Crystals of three elements: calculated band gap and formation energy

For 11 crystals of three elements, the band gap and formation energy were calculated with PBE using GPAW, and the results are collected in the table below. The calculations do not produce the mean atomic mass, which is determined by the formula of each crystal.

| crystal | structure | band gap (eV) | mean atomic mass (u) | formation energy (eV/atom) |
|---|---|---|---|---|
| MgMn4O8 | F-43m | 0.000 | 29 | −1.794 |
| Sr3GeSe | P3m1 | 0.227 | 83 | −0.855 |
| Cs2ClF | R-3m | 4.942 | 80 | −2.297 |
| WSiGe | Pmmn | 0.000 | 95 | −0.118 |
| Al5GaAs6 | C2/m | 0.000 | 55 | −0.197 |
| HfGeO4 | Pnc2 | 2.921 | 53 | −2.467 |
| Sb2Te2Se | Pm | 0.247 | 116 | −0.168 |
| ZrSeO | half-Heusler | 0.917 | 62 | −1.461 |
| Hg3BiAs | Cmme | 0.000 | 177 | 0.139 |
| BeAu4S6 | R-3m | 0.000 | 90 | −0.049 |
| Cs4PbCl6 | R-3c | 4.240 | 87 | −1.831 |

As a rule, though not in every case, the formation energy is lower where the band gap is larger. For Sb2Te2Se and MgMn4O8 the pattern is reversed: Sb2Te2Se has the larger band gap (0.247 eV vs 0.000 eV) but the higher formation energy (−0.168 eV/atom vs −1.794 eV/atom).